Calculations with MACE-MPA-0 in MACE 0.3.16 give the shear modulus and elastic constant C13 of 10 crystals of space group P-31m, collected in the table.

<table>
<tr><th>crystal</th><th>shear modulus (GPa)</th><th>C13 (GPa)</th></tr>
<tr><td>CaPbSb4O12</td><td>48.4</td><td>47</td></tr>
<tr><td>SnSb2O6</td><td>36.2</td><td>55</td></tr>
<tr><td>ScAl5Ag6O12</td><td>65.5</td><td>63</td></tr>
<tr><td>CdAs2O6</td><td>60.0</td><td>63</td></tr>
<tr><td>Fe7Ni2</td><td>30.0</td><td>69</td></tr>
<tr><td>Co7Ni2</td><td>108.8</td><td>111</td></tr>
<tr><td>Ti6NO2</td><td>99.1</td><td>128</td></tr>
<tr><td>HfTi5N6</td><td>140.4</td><td>157</td></tr>
<tr><td>Ta2C</td><td>117.8</td><td>216</td></tr>
<tr><td>HfW5N6</td><td>185.0</td><td>262</td></tr>
</table>

HfW5N6 has the highest shear modulus in the table at 185.0 GPa, while Fe7Ni2 has the lowest at 30.0 GPa. Crystals with a higher elastic constant C13 tend to have a higher shear modulus as well. Compared with CaPbSb4O12, Fe7Ni2 has a higher elastic constant C13, 69 GPa against 47 GPa, and nevertheless a lower shear modulus, 30.0 GPa against 48.4 GPa.